### Results for crystals that contain manganese: density and mean nearest-neighbour distance

With PET-OMat-S in UPET, the density and mean nearest-neighbour distance were calculated for 17 crystals that contain manganese, and the table collects the results. Only the mean atomic mass is taken directly from the formula.

| crystal | density (g/cm³) | mean atomic mass (u) | mean nearest-neighbour distance (Å) |
|---|---|---|---|
| Mn3Fe4Pt (P4/mmm) | 10.180 | 73 | 2.4482 |
| Mn2Zn4FePt (Pmmm) | 9.343 | 78 | 2.6569 |
| MnFeNiPd (Pmm2) | 8.759 | 69 | 2.5706 |
| MnFe3CoNi3 (P-4m2) | 8.488 | 57 | 2.4871 |
| MnAl2Mo3 (P4mm) | 7.501 | 66 | 2.6172 |
| Mn2Ni5Pt (P4/mmm) | 10.409 | 75 | 2.5270 |
| MnAlInNi (P4/mmm) | 7.359 | 64 | 2.6169 |
| MnCu (R-3m) | 8.142 | 59 | 2.5523 |
| Mn3Zn4W (P4/mmm) | 8.983 | 76 | 2.6090 |
| HfVMn (Imma) | 10.368 | 95 | 2.6435 |
| MnFe4Co (Pm) | 8.248 | 56 | 2.4393 |
| MnFe2Pd3 (P2/m) | 9.468 | 81 | 2.6304 |
| MnCd2 (P4/mmm) | 6.919 | 93 | 2.8029 |
| Mn2CoSi (F-43m) | 7.332 | 49 | 2.4375 |
| HfMnNi2O6 (R3) | 6.958 | 45 | 1.9800 |
| Mn5Co9 (P3m1) | 9.110 | 58 | 2.4288 |
| MnCoAs (P4/nmm) | 7.842 | 63 | 2.4003 |

Where the mean nearest-neighbour distance is larger, the mean atomic mass is mostly higher too. An exception is MnAlInNi: its mean nearest-neighbour distance is larger than that of Mn2Ni5Pt (2.6169 Å against 2.5270 Å), yet its mean atomic mass is lower (64 u against 75 u). Some of these crystals exist only on paper, and calculations of this kind cannot show whether all of them can be made.